## Change in volume per atom and distance to the site's neighbours, point defects in crystals that contain tin

Entries: 10 point defects in crystals that contain tin. For each, change in volume per atom and distance to the site's neighbours as calculated with GFN1-xTB (tblite).

\begin{tabular}{lrrrr}
\hline
crystal & crystal structure & defect & change in volume (\%) & mean distance to neighbours (Å) \\
\hline
Ge3Sn & P6\_3mc & 4.17\% Ga & 0.1 & 2.568 \\
GeSn & zinc blende & 12.5\% P & -0.4 & 2.609 \\
Sn & P6\_3/mmc & 12.5\% Sb & -0.4 & 2.788 \\
Si4GeSn & P3m1 & As-doped, cell of 36 atoms & -1.0 & 2.545 \\
Si7Sn & R3 & 12.5\% Al & 0.4 & 2.607 \\
Si5Ge4Sn & R3m & 8.33\% Sb & 0.4 & 2.648 \\
Ge4Sn & C2/m & 4.17\% P & -0.5 & 2.516 \\
SiGe2Sn & R3m & Al-doped, cell of 28 atoms & -1.3 & 2.466 \\
Ge5Sn3 & Pm & 8.33\% Ga & -0.7 & 2.522 \\
Si2Ge7Sn & R3m & As-doped, cell of 30 atoms & -0.1 & 2.566 \\
\hline
\end{tabular}

Where the change in volume per atom is larger, the distance to the site's neighbours is mostly larger too. Counterexample: change in volume per atom of Si7Sn with 12.5% Al is larger than that of Sn with 12.5% Sb (0.4 %, -0.4 %), yet the distance to the site's neighbours of Si7Sn with 12.5% Al is smaller (2.607 Å, 2.788 Å).